The formation energy and Poisson's ratio of 12 crystals of space group F-43m are listed in the table below. All values were calculated at the MACE-MPA-0 level with MACE 0.3.16.

```
crystal,formation energy (eV/atom),Poisson's ratio
AlCu2Ru,-0.16,0.358
TaNb5,0.20,0.396
Mg4TeO7,-2.16,0.332
MgZnAl4O8,-2.96,0.280
AlMo4Se8,-0.64,0.308
Mg4SiGeO8,-2.69,0.236
ErNi4Ag,-0.31,0.306
Fe2CoGe,-0.13,0.330
BaSrZrRuO6,-2.65,0.296
Ta4AlTe4Se4,-0.63,0.306
YTaMo4,0.08,0.364
TiNbRu4,-0.09,0.406
```

On the whole, crystals with a higher Poisson's ratio are found to have a higher formation energy. An exception is found for Mg4TeO7 and ErNi4Ag. The Poisson's ratio of Mg4TeO7 is higher (0.332 against 0.306), yet its formation energy is lower (-2.16 eV/atom against -0.31 eV/atom). Of all entries, TiNbRu4 shows the highest Poisson's ratio (0.406) and Mg4SiGeO8 the lowest (0.236). A mean Poisson's ratio of 0.286 is obtained for the 4 crystals that contain oxygen, and one of 0.347 for the remaining crystals.